Using PBEsol in VASP 6.6.1, we calculated the defect formation energy, maximum gap near the Fermi level and outward shift of the neighbours of 13 point defects in crystals that contain germanium, and the results are listed below.

<table>
<tr><th>crystal</th><th>crystal structure</th><th>defect</th><th>defect formation energy (eV)</th><th>max. gap near the Fermi level (eV)</th><th>mean outward shift of neighbours (Å)</th></tr>
<tr><td>Si3Ge3N8</td><td>R3</td><td>Ge-on-Si antisite, cell of 28 atoms</td><td>2.3</td><td>2.948</td><td>0.1</td></tr>
<tr><td>SiGeSnO6</td><td>P1</td><td>O vacancy (site 5 of 6), cell of 26 atoms</td><td>4.0</td><td>2.903</td><td>-0.2</td></tr>
<tr><td>Si2GeN4</td><td>P2_1/m</td><td>Si vacancy (site 2 of 2), cell of 27 atoms</td><td>11.9</td><td>2.811</td><td>0.1</td></tr>
<tr><td>Si4GeSnN8</td><td>Pm</td><td>Ge-on-Si antisite (site 1 of 4), cell of 28 atoms</td><td>2.2</td><td>2.681</td><td>0.1</td></tr>
<tr><td>ZrHfSiGeO8</td><td>I-4m2</td><td>O vacancy (next to 1 Si), cell of 35 atoms</td><td>5.7</td><td>2.406</td><td>-0.2</td></tr>
<tr><td>SiGe5N8</td><td>R-3m</td><td>Ge vacancy (4-fold site), cell of 27 atoms</td><td>8.3</td><td>2.073</td><td>0.2</td></tr>
<tr><td>Mg4SiGeO8</td><td>P3m1</td><td>Si-on-Mg antisite (site 1 of 2), cell of 28 atoms</td><td>5.1</td><td>1.878</td><td>0.1</td></tr>
<tr><td>MgZnGe2O6</td><td>R3</td><td>Ge-on-Mg antisite, cell of 40 atoms</td><td>5.2</td><td>1.670</td><td>0.1</td></tr>
<tr><td>Ge3N4</td><td>P31c</td><td>Ge vacancy (site 2 of 2), cell of 27 atoms</td><td>8.9</td><td>1.420</td><td>0.0</td></tr>
<tr><td>GeSnO4</td><td>Cmmm</td><td>Ge vacancy, cell of 23 atoms</td><td>11.6</td><td>1.393</td><td>0.1</td></tr>
<tr><td>ZnGeP2</td><td>I-42d</td><td>Zn-on-Ge antisite, cell of 32 atoms</td><td>1.1</td><td>0.959</td><td>0.0</td></tr>
<tr><td>Ag2GeS3</td><td>Cmc2_1</td><td>S vacancy (next to 1 Ge), cell of 35 atoms</td><td>1.2</td><td>0.850</td><td>-0.5</td></tr>
<tr><td>PbGeO3</td><td>C2/m</td><td>O vacancy (next to 2 Ge), cell of 29 atoms</td><td>3.8</td><td>0.519</td><td>0.1</td></tr>
</table>

In this table, defect formation energy and maximum gap near the Fermi level show no clear relation to each other.

Defects are treated as neutral, with energies taken relative to the pure elements as the source and sink of atoms.